**Aluminium-doped crystals that contain tellurium: change in volume per atom and distance to the site's neighbours**

Each row is one of 10 aluminium-doped crystals that contain tellurium, and the columns give its change in volume per atom and distance to the site's neighbours as calculated with PBEsol using the unnamed plane-wave code.

```
crystal       crystal structure                                                                 defect  change in volume (%)  mean distance to neighbours (Å)
SnTe                  rock salt                                             Al-doped, cell of 32 atoms                -0.938                            3.050
Sc2GeTe4                  I-4m2                                             Al-doped, cell of 35 atoms                -0.460                            2.848
MgZnTe2                     R3m                                             Al-doped, cell of 32 atoms                 1.329                            2.705
Mg2Zn2Hg3Te7                 Cm                                             Al-doped, cell of 28 atoms                 1.461                            2.675
ZnCdTe2                      Cm                                             Al-doped, cell of 32 atoms                 1.264                            2.668
InCuTe2                   I-42d                                             Al-doped, cell of 32 atoms                -1.193                            2.663
CdHg3Te4                   Pmm2                                             Al-doped, cell of 32 atoms                -0.306                            2.663
HgTe                zinc blende                                             Al-doped, cell of 32 atoms                -0.375                            2.661
ZnCu2GeTe4                I-42m                                             Al-doped, cell of 32 atoms                 0.894                            2.645
Zn2HgTe2Se                   Cm  Al-doped, +4.5% biaxial strain in the (10-10) plane, cell of 24 atoms                -0.601                            2.555
```

In this table, change in volume per atom and distance to the site's neighbours show no clear relation.